Debye temperature and mean nearest-neighbour distance of crystals of space group Cmmm

We worked through 19 crystals of space group Cmmm in UPET, computing the Debye temperature and mean nearest-neighbour distance of each with PET-MAD-S 1.6, and the results went into the table below.

| crystal | elastic Debye temperature (K) | mean nearest-neighbour distance (Å) |
|---|---|---|
| GeSnO4 | 638 | 1.92 |
| TiSeO4 | 573 | 1.98 |
| V4C3 | 787 | 2.01 |
| Sc2BiF9 | 380 | 2.05 |
| LaWB4 | 615 | 2.06 |
| ThTiB4 | 657 | 2.06 |
| Si4CN3 | 847 | 2.06 |
| W4C3 | 493 | 2.15 |
| Hf3TiN4 | 502 | 2.22 |
| V5Al | 441 | 2.54 |
| V5Si | 466 | 2.55 |
| Li2YTe2F | 274 | 2.61 |
| WSiGe | 503 | 2.62 |
| Al7Ru | 499 | 2.71 |
| YAg2Te2F | 206 | 2.73 |
| Al7Ir | 425 | 2.74 |
| TaW3 | 306 | 2.74 |
| CsPbCl2F | 168 | 2.84 |
| Mg6Te5Se | 289 | 2.87 |

On the whole, mean nearest-neighbour distance and Debye temperature pulled in opposite directions here. Where the mean nearest-neighbour distance was larger, the Debye temperature was mostly lower. One exception was WSiGe against Sc2BiF9. WSiGe had the larger mean nearest-neighbour distance (2.62 Å against 2.05 Å), yet its Debye temperature was higher, 503 K against 380 K. Si4CN3 stood out with the highest Debye temperature of the set, 847 K, and CsPbCl2F with the lowest Debye temperature, 168 K.